Computed minimum direct gap and electron affinity for a set of single layers

Here we compare 10 single layers in terms of their minimum direct gap and electron affinity. The values were computed with PBE+D3(BJ), using GPAW 26.7.0.

\begin{tabular}{lrr}
\hline
crystal & minimum direct gap (eV) & electron affinity (eV) \\
\hline
LiHf2CuSe5 & 0.391 & 4.2 \\
Hf4Se5S3 & 0.653 & 5.0 \\
MnReS4 & 1.048 & 4.8 \\
AlGaIn2Se6 & 1.167 & 4.2 \\
HgSnSe2 & 1.422 & 4.2 \\
WMoO4 & 1.726 & 5.4 \\
W3MoS8 & 1.821 & 3.9 \\
Ga3SeS2 & 2.327 & 3.9 \\
CaMg2I6 & 3.703 & 2.8 \\
CaCl2 & 6.051 & 2.4 \\
\hline
\end{tabular}

- As a rule, crystals with a larger minimum direct gap tend to have a smaller electron affinity, though the tendency is not strict.
- The tendency breaks down for WMoO4 and LiHf2CuSe5: WMoO4 has the larger minimum direct gap of the two (1.726 eV against 0.391 eV), yet its electron affinity (5.4 eV) is larger than that of LiHf2CuSe5 (4.2 eV).
- In this set, no crystal exceeds WMoO4 in electron affinity (5.4 eV), and none falls below CaCl2 (2.4 eV).